Listed here are the density of states near the Fermi level, distance to the site's neighbours and change in volume per atom of 12 point defects in crystals that contain phosphorus. Each value was computed with r2SCAN in VASP 6.6.1.

```
crystal    crystal structure                                         defect  DOS within 0.4 eV of the Fermi level (states/eV per atom)  mean distance to neighbours (Å)  change in volume (%)
Ru4AsP                  P4mm                     Sn-doped, cell of 24 atoms                                                      0.933                            2.707                  1.85
MoP                  WC type                      K-doped, cell of 36 atoms                                                      0.384                            2.643                  3.06
Nb2PC               P6_3/mmc                     Br-doped, cell of 32 atoms                                                      0.364                            2.728                  1.59
W3Mo2P3C2               P3m1                                       16.7% Ta                                                      0.329                            2.374                  0.62
In4Sb2AsP                 Cm  25% Si, +3% biaxial strain in the (001) plane                                                      0.170                            2.616                 -3.06
Al2PN                   R-3m                                          25% C                                                      0.156                            2.099                 -0.03
AlGa2Sb2P               P3m1                     Ge-doped, cell of 24 atoms                                                      0.151                            2.443                 -2.26
Ga6AsP2N3               P3m1                                       16.7% Mg                                                      0.142                            2.461                  0.84
AlGa5PN5                P3m1                                          20% O                                                      0.120                            2.041                  3.01
Al3PN2                  P3m1                                          25% C                                                      0.117                            1.941                  0.94
Al2InPN2                P3m1                                        12.5% C                                                      0.084                            2.072                 -0.08
In6PN5                  P3m1                                       5.56% Sn                                                      0.075                            2.122                  0.47
```

Most pairs of crystals follow one pattern. The one with the larger distance to the site's neighbours also has the higher density of states near the Fermi level. This does not hold for In6PN5 with 5.56% Sn and AlGa5PN5 with 20% O. In6PN5 with 5.56% Sn has the larger distance to the site's neighbours of the two, 2.122 Å against 2.041 Å. Its density of states near the Fermi level of 0.075 states/eV per atom is lower than the 0.120 states/eV per atom of AlGa5PN5 with 20% O. Ga6AsP2N3 with 16.7% Mg against W3Mo2P3C2 with 16.7% Ta is a further exception. For Ga6AsP2N3 with 16.7% Mg the distance to the site's neighbours is 2.461 Å, for W3Mo2P3C2 with 16.7% Ta it is 2.374 Å, so Ga6AsP2N3 with 16.7% Mg has the larger distance to the site's neighbours. The density of states near the Fermi level of Ga6AsP2N3 with 16.7% Mg is 0.142 states/eV per atom, which is lower than 0.329 states/eV per atom.